**Elemental crystals: Debye temperature and Young's modulus**

The table below lists the Debye temperature and Young's modulus of 9 elemental crystals, calculated with PET-OMat-S in UPET 0.3.1.

| crystal | structure | elastic Debye temperature (K) | Young's modulus (GPa) |
|---|---|---|---|
| C | P4_32_12 | 2191 | 1076.2 |
| Ru | hcp | 525 | 442.3 |
| Rh | Fd-3m | 341 | 194.3 |
| Hf | hcp | 247 | 148.0 |
| Ge | I4_1/amd | 341 | 117.5 |
| Si | Cmcm | 545 | 113.0 |
| As | Pm-3m | 279 | 84.2 |
| Li | hcp | 337 | 11.6 |
| Tl | bcc | 62 | 10.3 |

A tendency can be observed for the Debye temperature to be higher in crystals whose Young's modulus is higher, though not without exceptions. Rh departs from this tendency: its Young's modulus is higher than that of Si (194.3 GPa against 113.0 GPa), yet its Debye temperature is lower (341 K against 545 K). Among these crystals, the Young's modulus is highest for C (1076.2 GPa) and lowest for Tl (10.3 GPa).